Using VASP 6.6.1, the elastic constant C12 and band gap of the 7 crystals that contain hafnium collected in this table were computed with rSCAN.

| crystal | structure | C12 (GPa) | band gap (eV) |
|---|---|---|---|
| HfPt | CsCl type | 179.3 | 0.00 |
| HfPbO3 | cubic perovskite | 98.1 | 2.93 |
| HfNF | half-Heusler | 104.2 | 4.41 |
| HfN | rock salt | 121.5 | 0.00 |
| HfPtSi | half-Heusler | 139.3 | 1.45 |
| HfSiC2 | P3m1 | 100.6 | 1.53 |
| HfPtGe | half-Heusler | 133.9 | 1.29 |

With 179.3 GPa, HfPt shows the highest elastic constant C12 in the table, while the lowest elastic constant C12, 98.1 GPa, belongs to HfPbO3. Crystals with a larger band gap tend to have a lower elastic constant C12.

Compared with HfN, HfPtSi has a larger band gap (1.45 eV vs. 0.00 eV) and still a higher elastic constant C12 (139.3 GPa vs. 121.5 GPa), contrary to the trend. A mean elastic constant C12 of 150.8 GPa is found for the 3 entries that contain platinum, while the remaining entries give 106.1 GPa.